# Crystals that contain sulfur and their calculated mean nearest-neighbour distance, band gap and density

Calculations with r2SCAN in the unnamed plane-wave code give the mean nearest-neighbour distance, band gap and density for the 12 crystals that contain sulfur in the table below. The mean atomic mass is not a result of the calculations. It follows directly from the formula of each crystal.

```
crystal             mean nearest-neighbour distance (Å)  band gap (eV)  density (g/cm³)  mean atomic mass (u)
Cd4TeS3 (R-3m)                                     2.78           0.00            6.319                    84
ZrS (WC type)                                      2.64           0.00            5.718                    62
Cd2PbSe2S (I-4m2)                                  2.66           1.43            5.577                   104
Sn5PbS6 (C2/m)                                     2.86           0.00            5.533                    83
PbS (zinc blende)                                  2.86           0.95            5.524                   120
MgZnCd2S4 (Pmmm)                                   2.64           0.75            4.888                    55
Ga2HgS4 (P-42m)                                    2.33           1.68            4.861                    67
CaSn3S4 (Pm-3m)                                    2.89           0.00            4.495                    66
BaZrS3 (Pnma)                                      2.66           1.08            4.352                    65
Mg2ZnCdS4 (P4/mmm)                                 2.62           0.00            4.067                    44
Mg6TeS5 (C2)                                       2.48           3.15            2.474                    36
K4GeCS6 (P-62m)                                    2.35           1.87            2.120                    36
```

Crystals with a higher mean atomic mass mostly have a higher density as well. One exception: PbS has a higher mean atomic mass than ZrS (120 u against 62 u), while its density is lower (5.524 g/cm³ against 5.718 g/cm³). One might expect PbS to be denser than ZrS, since its atoms are heavier. Each atom, however, occupies more room (36.0 Å³ compared with 17.9 Å³), and this is why PbS ends up less dense. The density ranges from 2.120 g/cm³ for K4GeCS6 up to 6.319 g/cm³ for Cd4TeS3. The mean density is 5.545 g/cm³ for the 3 crystals that contain lead and 4.366 g/cm³ for all the others.